**Table of layer spacing and mean nearest-neighbour distance for sheets that contain sulfur**

The table lists the layer spacing and mean nearest-neighbour distance of 16 sheets that contain sulfur, calculated with PBE+D3(BJ) in Quantum ESPRESSO 7.5.

| crystal | form | layer spacing (Å) | mean nearest-neighbour distance (Å) |
|---|---|---|---|
| BiSbTe2S | 3 layers | 9.7353 | 2.96 |
| Bi2Se2S | parallel, Se over Bi | 9.6950 | 2.87 |
| Bi2S3 | parallel, S over S | 10.1286 | 2.78 |
| Sb2S3 | 3 layers | 9.0797 | 2.71 |
| SnSeS | 5 layers | 5.9211 | 2.64 |
| In2SeS | parallel, S over Se | 8.9401 | 2.60 |
| SnS2 | 3 layers | 5.8358 | 2.58 |
| In2S3 | 2 layers | 8.9619 | 2.58 |
| InS | parallel, S over S | 8.8010 | 2.53 |
| GeSeS | 3 layers | 5.8465 | 2.48 |
| GaInS2 | turned 180°, S over Ga | 7.9514 | 2.45 |
| Ga2SeS | parallel, S over Se | 8.4494 | 2.41 |
| Al2SeS | parallel, Se over Al | 8.0049 | 2.38 |
| As2S3 | 2 layers | 4.7333 | 2.29 |
| GeS2 | 2 layers | 5.4489 | 2.25 |
| BeSiCS | turned 180°, S over S | 6.0735 | 1.89 |

- The layer spacing ranged from 4.7333 Å for As2S3 to 10.1286 Å for Bi2S3.
- Crystals with a larger mean nearest-neighbour distance generally had a larger layer spacing, although the trend was not strict.
- Compared with Al2SeS, SnS2 had a larger mean nearest-neighbour distance (2.58 Å against 2.38 Å) but a smaller layer spacing (5.8358 Å against 8.0049 Å), contrary to the trend.
- A further exception was found for SnSeS and InS. Although the mean nearest-neighbour distance of SnSeS was larger (2.64 Å vs. 2.53 Å), its layer spacing of 5.9211 Å was smaller than the 8.8010 Å of InS.